Calculated band gap and effective electron mass of crystals that contain phosphorus

Calculations with LDA in Quantum ESPRESSO 7.5 gave the band gap and effective electron mass of 7 crystals that contain phosphorus, which are collected in this table. The crystal structures had been relaxed with PBEsol before these calculations. The mean atomic mass was taken from the formula and was not calculated.

| crystal | band gap (eV) | mean atomic mass (u) | electron mass (mₑ) |
|---|---|---|---|
| ZnInPS (R3m) | 0.58 | 61 | 0.09 |
| GaP (zinc blende) | 1.43 | 50 | 0.31 |
| B6SbAsP4 (C222) | 0.74 | 32 | 0.35 |
| Ga3AsP2O12 (C2) | 3.70 | 30 | 0.58 |
| B3AsP2 (I-4m2) | 1.01 | 28 | 0.33 |
| GaPO4 (P3_121) | 4.51 | 27 | 0.50 |
| Li3P (P6/mmm) | 0.86 | 13 | 0.38 |

The calculated effective electron mass was largest for Ga3AsP2O12 (0.58 mₑ) and smallest for ZnInPS (0.09 mₑ). Where the effective electron mass was larger, the mean atomic mass was usually lower. The tendency did not hold for Ga3AsP2O12 and Li3P. Ga3AsP2O12 had an effective electron mass of 0.58 mₑ and a mean atomic mass of 30 u, while Li3P had 0.38 mₑ and 13 u, so the larger effective electron mass came with the higher mean atomic mass. A mean effective electron mass of 0.46 mₑ was found for the 3 crystals that contain gallium, compared with 0.29 mₑ for the remaining ones. Some of these crystals exist only on paper, and calculations of this kind could not show whether all of them can be made.